Calculations with r2SCAN in VASP give the volume per atom and minimum optical phonon frequency of the 6 crystals with the Heusler structure that contain platinum collected in the table.

```json
[
  {"crystal": "NbPtRu2", "volume per atom (Å³)": 15.168, "min. optical phonon at Γ (cm⁻¹)": 98.37},
  {"crystal": "CaCdPt2", "volume per atom (Å³)": 18.858, "min. optical phonon at Γ (cm⁻¹)": 66.83},
  {"crystal": "ScInPt2", "volume per atom (Å³)": 17.613, "min. optical phonon at Γ (cm⁻¹)": 61.83},
  {"crystal": "MnPt2Sb", "volume per atom (Å³)": 17.029, "min. optical phonon at Γ (cm⁻¹)": 59.36},
  {"crystal": "ScGaPt2", "volume per atom (Å³)": 16.151, "min. optical phonon at Γ (cm⁻¹)": 57.54},
  {"crystal": "ScPt2Sn", "volume per atom (Å³)": 17.785, "min. optical phonon at Γ (cm⁻¹)": 32.39}
]
```

The minimum optical phonon frequency and the volume per atom of these crystals do not appear to be related in any clear way. Looking down the column for volume per atom, we find the largest value for CaCdPt2 (18.858 Å³) and the smallest for NbPtRu2 (15.168 Å³).